We calculate density, effective hole mass, formation energy and volume per atom for 13 crystals that contain magnesium with PBEsol, running GPAW 26.7.0, and list the results below.

<table>
<tr><th>crystal</th><th>structure</th><th>density (g/cm³)</th><th>hole mass (mₑ)</th><th>formation energy (eV/atom)</th><th>volume per atom (Å³)</th></tr>
<tr><td>Mg2GeSnO6</td><td>R3</td><td>5.37</td><td>1.999</td><td>-2.1613</td><td>10.382</td></tr>
<tr><td>Mg4ZnCdO6</td><td>P-3m1</td><td>5.13</td><td>1.228</td><td>-2.2241</td><td>10.014</td></tr>
<tr><td>Mg3Zn3Te5Se</td><td>P3m1</td><td>4.63</td><td>0.336</td><td>-0.6121</td><td>29.460</td></tr>
<tr><td>LuMgNO</td><td>P4/mmm</td><td>8.08</td><td>0.235</td><td>-2.2216</td><td>11.778</td></tr>
<tr><td>Ca3MgTe8</td><td>R-3</td><td>4.91</td><td>0.782</td><td>-0.8734</td><td>32.859</td></tr>
<tr><td>MgCdSi2P4</td><td>I-4</td><td>3.15</td><td>0.335</td><td>-0.3169</td><td>20.842</td></tr>
<tr><td>KLiMgTe2</td><td>I-4m2</td><td>3.60</td><td>0.653</td><td>-1.0012</td><td>30.027</td></tr>
<tr><td>Mg2ZnCdO4</td><td>P4mm</td><td>5.72</td><td>0.648</td><td>-1.9145</td><td>10.545</td></tr>
<tr><td>Ca2MgCd3Sb4</td><td>Cm</td><td>5.57</td><td>0.158</td><td>-0.5261</td><td>27.674</td></tr>
<tr><td>MgTe2</td><td>Pa-3</td><td>5.43</td><td>0.590</td><td>-0.5742</td><td>28.474</td></tr>
<tr><td>MgAl4CdO8</td><td>F-43m</td><td>4.37</td><td>1.058</td><td>-2.7404</td><td>10.112</td></tr>
<tr><td>Mg4IBr7</td><td>Cm</td><td>4.04</td><td>1.024</td><td>-1.5549</td><td>26.804</td></tr>
<tr><td>MgZnPbS3</td><td>P3m1</td><td>5.62</td><td>0.383</td><td>-0.8203</td><td>19.368</td></tr>
</table>

The effective hole mass is largest for Mg2GeSnO6 (1.999 mₑ) and smallest for Ca2MgCd3Sb4 (0.158 mₑ). We see a general tendency for a higher formation energy to go with a smaller effective hole mass. Compare Ca3MgTe8 with LuMgNO: the formation energy of Ca3MgTe8 is higher (-0.8734 eV/atom against -2.2216 eV/atom), and still its effective hole mass is larger, at 0.782 mₑ against 0.235 mₑ. Among these crystals, 5 contain oxygen. Their effective hole mass averages 1.034 mₑ, while the rest average 0.533 mₑ. Mg4ZnCdO6 matches LuMgNO closely in formation energy (-2.2241 eV/atom against -2.2216 eV/atom) but not in effective hole mass, where it has 1.228 mₑ against 0.235 mₑ.